The table lists the density of states near the Fermi level, maximum atomic spin moment, surface energy and work function of 11 films with (010) faces, calculated with PBEsol in VASP.

| crystal | crystal structure | film | DOS within 0.2 eV of the Fermi level (states/eV per atom) | max. spin moment of an atom (μB) | surface energy (J/m²) | work function (eV) |
|---|---|---|---|---|---|---|
| TiNbO4(010) | Pnc2 | 4.7 Å | 0.557 | 0.00 | 1.3 | 4.412 |
| Co2Ge(010) | Pnma | 3.8 Å | 0.946 | 1.50 | 1.9 | 4.620 |
| MnW(010) | Cmmm | 12.8 Å | 0.991 | 1.78 | 3.2 | 4.863 |
| Fe3Co(010) | Cmmm | 5.9 Å | 0.929 | 2.64 | 2.7 | 4.983 |
| Fe5Ni(010) | Cmmm | 3.9 Å | 1.169 | 2.71 | 2.7 | 4.958 |
| FeCo(010) | Imma | 7.9 Å | 0.895 | 2.75 | 2.7 | 4.921 |
| NbMnP(010) | Pnma | 7.1 Å | 0.906 | 2.76 | 2.9 | 4.418 |
| Fe2Ni(010) | Immm | 5.1 Å | 1.182 | 2.85 | 2.7 | 4.618 |
| Mn2AsP(010) | Pmc2_1 | 17.7 Å | 0.597 | 2.88 | 2.2 | 3.749 |
| Mn2CoNiP2(010) | P2_1/m | 3.4 Å | 0.713 | 3.06 | 2.2 | 4.615 |
| Mn3As2(010) | C2/m | 6.9 Å | 0.788 | 3.21 | 1.4 | 4.476 |

The work function mostly rises with the density of states near the Fermi level: a higher density of states near the Fermi level tends to mean a larger work function. Exceptions exist. For Fe2Ni(010), the density of states near the Fermi level is 1.182 states/eV per atom and the work function 4.618 eV, for Fe3Co(010) they are 0.929 states/eV per atom and 4.983 eV, so the density of states near the Fermi level of Fe2Ni(010) is higher while its work function is smaller.